The table lists the longitudinal speed of sound, Young's modulus and volume per atom of 12 crystals that contain oxygen, calculated with rigid-ion Morse in LAMMPS.

```
crystal     structure  longitudinal speed of sound (km/s)  Young's modulus (GPa)  volume per atom (Å³)
ScAl3O6           R32                                 9.9                 271.60                   9.3
Si3SnO8          Pmmm                                 9.6                 335.05                   9.2
MgZnAl4O8          Cm                                 8.1                 108.12                   9.6
MgNiO2          P-3m1                                 8.0                 270.18                   9.4
Ti2Sn3O10     P-42_1m                                 8.0                 308.48                  11.4
SiGe2SnO8        Imm2                                 7.8                 204.57                   9.7
SrZrO3         P4/mbm                                 7.4                 246.80                  14.1
Ca4ZnO5        I4/mmm                                 7.4                 173.68                  12.9
TiZn4SiO8       F-43m                                 7.2                 218.78                  10.0
Mg2Ge3O8         C2/m                                 7.1                 156.77                  10.6
BaGeO3           R-3m                                 5.9                 176.78                  13.2
Ba2Sr2CaO5         Cm                                 4.8                  95.60                  17.8
```

Of all entries, ScAl3O6 has the highest longitudinal speed of sound (9.9 km/s) and Ba2Sr2CaO5 the lowest (4.8 km/s). Across the table, the longitudinal speed of sound tends to be lower in crystals whose volume per atom is larger. The tendency does not hold for SrZrO3 and Mg2Ge3O8. Although the volume per atom of SrZrO3, 14.1 Å³, is larger than that of Mg2Ge3O8, 10.6 Å³, its longitudinal speed of sound of 7.4 km/s is higher than the 7.1 km/s of Mg2Ge3O8.

Some of these crystals exist only on paper. Calculations like these do not show whether they can be made.